## Density and mean nearest-neighbour distance of crystals of space group P3m1 that contain carbon from calculation

The following table reports calculated density and mean nearest-neighbour distance for 7 crystals of space group P3m1 that contain carbon, obtained with vdW-DF-cx in SIESTA 5.4.2. The mean atomic mass is included for reference and is fixed by the formula, independent of the calculations.

```
crystal,mean atomic mass (u),density (g/cm³),mean nearest-neighbour distance (Å)
Hf3Al2W3C4,99.08,12.3,2.2829
ZrHfCN,73.93,10.0,2.2945
Zr3Al2W3C4,77.27,9.4,2.2905
Ti3Al2W3C4,66.43,9.1,2.2265
Mo3Sn2Pb2C3,97.57,8.4,2.3277
HfSiC2,57.65,7.2,1.9623
TiNbC,50.93,6.4,2.1439
```

Values of the density span the interval between 6.4 g/cm³, found for TiNbC, and 12.3 g/cm³, found for Hf3Al2W3C4. A higher density is, for most of the crystals, accompanied by a higher mean atomic mass. This trend is not without exceptions. ZrHfCN has a higher density than Mo3Sn2Pb2C3 (10.0 g/cm³ against 8.4 g/cm³), yet its mean atomic mass is lower (73.93 u against 97.57 u). The lower density of Mo3Sn2Pb2C3 despite its heavier atoms follows from the room they occupy: the volume per atom is 19.29 Å³, against 12.24 Å³ for ZrHfCN. As density equals the mean atomic mass divided by the volume per atom, the larger volume outweighs the larger mass. The 3 crystals that contain tungsten have a mean density of 10.3 g/cm³, compared with 8.0 g/cm³ for the remaining crystals. Each step down the group in the series Ti3Al2W3C4 9.1 g/cm³, Zr3Al2W3C4 9.4 g/cm³, Hf3Al2W3C4 12.3 g/cm³ is accompanied by an increase in the density.